Below are volume per atom and density for 13 crystals of space group Amm2. The values come from MACE-MPA-0 calculations run in MACE. Unlike the other columns, the mean atomic mass needs no calculation. The formula fixes it.

| crystal | volume per atom (Å³) | mean atomic mass (u) | density (g/cm³) |
|---|---|---|---|
| GaAl3N4 | 11.37 | 25.84 | 3.77 |
| ScV3NiN5 | 14.93 | 32.65 | 3.63 |
| BaCaTi2O6 | 12.67 | 36.91 | 4.84 |
| ZrGeO3 | 14.77 | 42.37 | 4.76 |
| BaCaZr2O6 | 15.09 | 45.59 | 5.02 |
| GdY3Cu2O8 | 12.81 | 48.50 | 6.29 |
| BaZr2SnO6 | 15.32 | 53.45 | 5.79 |
| Sr2NbBiO6 | 24.39 | 57.31 | 3.90 |
| BaCaHf2O6 | 14.44 | 63.04 | 7.25 |
| ZrTaSi4 | 15.66 | 64.09 | 6.79 |
| LaNbPb2O6 | 18.65 | 74.22 | 6.61 |
| Au4SnPbP4 | 21.43 | 123.77 | 9.59 |
| In3TlBi3Sb | 31.02 | 162.19 | 8.68 |

Of all entries, In3TlBi3Sb shows the largest volume per atom (31.02 Å³) and GaAl3N4 the smallest (11.37 Å³). The table shows a tendency: a higher mean atomic mass goes mostly with a larger volume per atom.

GdY3Cu2O8 and ScV3NiN5 go against this. GdY3Cu2O8 has the higher mean atomic mass (48.50 u against 32.65 u), yet its volume per atom is smaller: 12.81 Å³ against 14.93 Å³. The same break shows for BaCaHf2O6 against BaCaZr2O6. With the higher mean atomic mass, 63.04 u against 45.59 u, BaCaHf2O6 still has a volume per atom that is smaller, 14.44 Å³ against 15.09 Å³. Some of these crystals exist only on paper. Calculations like these cannot tell which of them can be made.